For 7 crystals that contain carbon we calculated the density and maximum atomic spin moment with PBEsol, using VASP. The results are collected in the table below.

```
crystal           density (g/cm³)  max. spin moment of an atom (μB)
SmB5C (P4mm)                  5.4                              5.50
VCrCN (P4/mmm)                6.4                              1.20
NbCrCN (R3m)                  7.3                              1.93
Mn6ZnAgCN (P4mm)              7.9                              3.07
GaFe3C (Pm-3m)                8.0                              1.09
Fe2TeC (Pmc2_1)               8.5                              0.61
TiAu2CO (Amm2)               10.4                              0.12
```

Crystals with a higher density generally have a smaller maximum atomic spin moment. The comparison of Mn6ZnAgCN with VCrCN runs counter to this trend. Although Mn6ZnAgCN has the higher density of the two (7.9 g/cm³ against 6.4 g/cm³), its maximum atomic spin moment is larger (3.07 μB against 1.20 μB). TiAu2CO shows the highest density (10.4 g/cm³) and SmB5C the lowest (5.4 g/cm³). Whether all of these crystals can be prepared is not something the present calculations can decide, and several exist only on paper.